The table lists maximum zone-centre phonon frequency without LO shift, elastic constant C12 and formation energy for 16 crystals of space group R3m, calculated with PET-OMat-S in UPET.

```
crystal      max. phonon at Γ, no LO shift (cm⁻¹)  C12 (GPa)  formation energy (eV/atom)
Ge3Sn3C2                                    741.4         50                       0.457
InBSbAs                                     655.8         37                       0.165
SiGeSn3                                     350.1         27                       0.088
GaInBiSb                                    172.6         24                      -0.024
CuSbSe2                                     189.4         57                      -0.029
MgMnAs2                                     272.5         66                      -0.030
In5Sb2As2P                                  279.5         29                      -0.151
AlGa4Sb3P2                                  336.6         33                      -0.179
TiCoPd3Si10                                 384.1         93                      -0.278
CoNiRu2Si8                                  356.7        129                      -0.353
Ga7As3P4                                    360.8         38                      -0.373
Li4CuAuSb2                                  357.4         37                      -0.476
ScAl2In2N5                                  769.8         93                      -0.788
Zr2Nb3C2N3                                  641.6        151                      -1.121
ZrTi2Nb2N5                                  547.8        164                      -1.426
Hf2Ti3C2N3                                  687.5        141                      -1.434
```

A higher formation energy mostly goes with a lower elastic constant C12. Compared with In5Sb2As2P, Ge3Sn3C2 has a higher formation energy (0.457 eV/atom, -0.151 eV/atom) and still a higher elastic constant C12 (50 GPa, 29 GPa). With 164 GPa, ZrTi2Nb2N5 tops the table in elastic constant C12. At the bottom is GaInBiSb, with 24 GPa.